# Lattice parameter a and Fermi velocity for crystals of space group P4mm that contain nickel

The table below lists the lattice parameter a and Fermi velocity of 6 crystals of space group P4mm that contain nickel, all calculated with PBEsol in SIESTA 5.4.2.

| crystal | a (Å) | mean Fermi velocity (×10⁵ m/s) |
|---|---|---|
| TiAlCoNi | 2.9188 | 2.7 |
| TaAlNiRu | 3.0199 | 3.1 |
| MnFeNiPd | 2.6846 | 3.5 |
| MnFeNiPt | 2.6829 | 3.6 |
| NiPtRu2 | 2.6655 | 3.8 |
| NiPtSi2 | 3.2586 | 5.8 |

Knowing the Fermi velocity of a crystal here tells us little about its lattice parameter a. The lattice parameter a ranges from 2.6655 Å for NiPtRu2 up to 3.2586 Å for NiPtSi2.